For 6 crystals that contain nitrogen, basal-plane thermal expansion coefficient at 300 K and minimum direct gap were calculated with r2SCAN in VASP 6.6.1 and are tabulated below.

```
crystal,structure,basal-plane thermal expansion coefficient at 300 K (×10⁻⁶/K),minimum direct gap (eV)
YSc2N3,P-3m1,8.30,1.136
Sc2InN3,P-3m1,8.09,2.493
Sc2AlN3,P-3m1,7.59,2.280
GaN,wurtzite,3.59,2.303
AlN,R3m,3.08,4.910
AlN,wurtzite,3.01,4.932
```

The largest basal-plane thermal expansion coefficient at 300 K belongs to YSc2N3 (8.30 ×10⁻⁶/K), the smallest to AlN (wurtzite) (3.01 ×10⁻⁶/K). Crystals whose basal-plane thermal expansion coefficient at 300 K is larger tend to have a smaller minimum direct gap.

Compared with Sc2AlN3, Sc2InN3 has a larger basal-plane thermal expansion coefficient at 300 K (8.09 ×10⁻⁶/K, 7.59 ×10⁻⁶/K) and still a larger minimum direct gap (2.493 eV, 2.280 eV). The 3 crystals that contain scandium have a mean basal-plane thermal expansion coefficient at 300 K of 7.99 ×10⁻⁶/K, the others one of 3.23 ×10⁻⁶/K.